**Computed density of states near the Fermi level, volume per atom and density for a set of crystals that contain oxygen**

The table contains 9 crystals that contain oxygen. For each crystal it shows the density of states near the Fermi level, volume per atom and density, calculated with PBE in VASP.

| crystal | structure | DOS within 0.2 eV of the Fermi level (states/eV per atom) | volume per atom (Å³) | density (g/cm³) |
|---|---|---|---|---|
| Ba2VInO6 | P4/mmm | 0.10 | 14.1 | 6.296 |
| Zn2BeHg2O5 | C2/m | 0.16 | 13.0 | 7.923 |
| Tl2CO | P3m1 | 0.23 | 19.2 | 9.435 |
| TiTaPb2O6 | P4/mmm | 0.31 | 13.2 | 9.327 |
| LaTiSeO2 | P4/mmm | 0.40 | 16.6 | 5.967 |
| Ti2NbPbO6 | R32 | 0.52 | 12.0 | 6.810 |
| HfZnCu2O4 | P-3m1 | 0.56 | 13.0 | 6.919 |
| LiHf2GaO6 | P4/mmm | 0.57 | 13.6 | 6.466 |
| HgPtO2 | R-3m | 0.87 | 15.5 | 11.450 |

Of all crystals in the table, HgPtO2 has the highest density of states near the Fermi level and Ba2VInO6 the lowest. Knowing the density of states near the Fermi level of a crystal in this table does not tell us much about its density.

Keep in mind that a calculated crystal is not necessarily one that can be made. Some of the crystals here exist only on paper.